# Crystals that contain cobalt: calculated formation energy and density of states near the Fermi level

I ran WC calculations in SIESTA 5.4.2 for 12 crystals that contain cobalt, and the table gives the formation energy and density of states near the Fermi level that came out of them.

```
crystal,formation energy (eV/atom),DOS within 0.2 eV of the Fermi level (states/eV per atom)
Al2CoNi (P2_1),-0.5155,0.782
TaNbCo6 (P4/mmm),-0.2329,1.017
CoCuMo6 (Pm-3),0.1229,1.257
TiCoNi2Ge4 (Pm),-0.2396,0.665
MnCo2 (CdI2 type),0.0529,1.538
CoAg (P4/mmm),0.5068,1.144
Al3Co (Imm2),-0.2319,0.345
TaCo6W (P4/mmm),-0.1867,0.945
CoSi (P4/mmm),-0.4980,0.557
Li2HfCoP2 (P-4m2),-0.7216,0.393
AlCo (CsCl type),-0.6165,0.433
AlCo (R-3m),-0.2379,0.930
```

The density of states near the Fermi level ranges from 0.345 states/eV per atom for Al3Co to 1.538 states/eV per atom for MnCo2. On the whole, the formation energy is higher where the density of states near the Fermi level is higher, though not in every case. Al2CoNi and Al3Co go against this: with 0.782 states/eV per atom against 0.345 states/eV per atom, Al2CoNi has the higher density of states near the Fermi level, while its formation energy (-0.5155 eV/atom) is lower than that of Al3Co (-0.2319 eV/atom).